### Densities of states near the Fermi level across a set of crystals that contain silicon

In this section we turn to 9 crystals that contain silicon, whose densities of states near the Fermi level were calculated with WC using GPAW and are set out in the table below. Before these calculations were made, the structures had been relaxed with a different method, r2SCAN. The mean atomic mass is listed alongside the calculated values, although it follows simply from the composition given by the formula.

| crystal | structure | mean atomic mass (u) | DOS within 0.2 eV of the Fermi level (states/eV per atom) |
|---|---|---|---|
| Si5GePb2 | Cmm2 | 78.43 | 0.070 |
| Pt4SiPb3 | Pm | 178.75 | 0.385 |
| TiV2Si6 | C222 | 35.36 | 0.339 |
| SiC | WC type | 20.05 | 0.277 |
| TiTa2Si6 | C222 | 64.25 | 0.245 |
| Co4SiGe3 | Pm | 60.21 | 0.760 |
| PdPtSiGe | Pm | 100.55 | 0.262 |
| ZrSi | Pnma | 59.65 | 0.263 |
| ZrTiTa2Si4 | Pm | 76.67 | 0.486 |

Among these crystals the density of states near the Fermi level is highest for Co4SiGe3, at 0.760 states/eV per atom, and lowest for Si5GePb2, at 0.070 states/eV per atom. If one sets the mean atomic mass against the density of states near the Fermi level, no consistent pattern emerges for these crystals.